The table lists the mean nearest-neighbour distance and net spin moment per atom of 9 crystals of space group Fm-3m. All values were calculated with WC in SIESTA.

| crystal | mean nearest-neighbour distance (Å) | net moment per atom (μB) |
|---|---|---|
| Fe3Sn | 2.585 | 1.66 |
| TaFe3 | 2.530 | 1.27 |
| Fe3Ni | 2.446 | 2.16 |
| FeNi3 | 2.411 | 1.11 |
| Rb2KFeF6 | 2.239 | 0.50 |
| Rb2KVF6 | 2.232 | 0.20 |
| Ba2NbFeO6 | 2.177 | 0.49 |
| Ca2AgOsO6 | 2.111 | 0.12 |
| HfVF6 | 1.999 | 0.38 |

Fe3Sn has the largest mean nearest-neighbour distance in the table, at 2.585 Å. HfVF6 has the smallest mean nearest-neighbour distance, at 1.999 Å. The net spin moment per atom and the mean nearest-neighbour distance tend to rise together. A crystal with a larger net spin moment per atom usually has a larger mean nearest-neighbour distance too. Fe3Ni does not fit the trend when compared with Fe3Sn. It has the larger net spin moment per atom of the two (2.16 μB and 1.66 μB). However, its mean nearest-neighbour distance is smaller (2.446 Å and 2.585 Å).